We calculated the density of states near the Fermi level, maximum atomic spin moment and degree of spin polarisation near the Fermi level of 7 crystals of space group P2/m with LDA, using Quantum ESPRESSO 7.5, and the results are collected in the table. The structures used here were not relaxed with the same method. They had been relaxed earlier with PBE. The mean atomic mass comes straight from the formula and is not an outcome of the calculations.

```
crystal,DOS within 0.2 eV of the Fermi level (states/eV per atom),mean atomic mass (u),max. spin moment of an atom (μB),degree of spin polarisation (%)
MnCrB8,0.263,19.34,0.39,28.8
Ni2PdPt,1.675,104.72,0.86,70.7
MnWB8,0.185,32.53,0.55,23.0
Ni5Pt,1.751,81.42,0.74,74.5
Ni3Pt,1.561,92.79,0.68,53.1
CoNi2Pt,1.417,92.85,1.81,72.0
Hf2TiCrN4,0.367,64.11,1.15,29.1
```

- There is a tendency here: where the degree of spin polarisation near the Fermi level is higher, the density of states near the Fermi level is mostly higher as well.
- CoNi2Pt does not fit this tendency: its degree of spin polarisation near the Fermi level is higher than that of Ni2PdPt (72.0 % against 70.7 %), yet its density of states near the Fermi level is lower (1.417 states/eV per atom against 1.675 states/eV per atom).
- Among the crystals, 4 contain nickel. Their mean degree of spin polarisation near the Fermi level is 67.6 %, whereas that of the others is 27.0 %.
- The highest degree of spin polarisation near the Fermi level in the table belongs to Ni5Pt, at 74.5 %, and the lowest to MnWB8, at 23.0 %.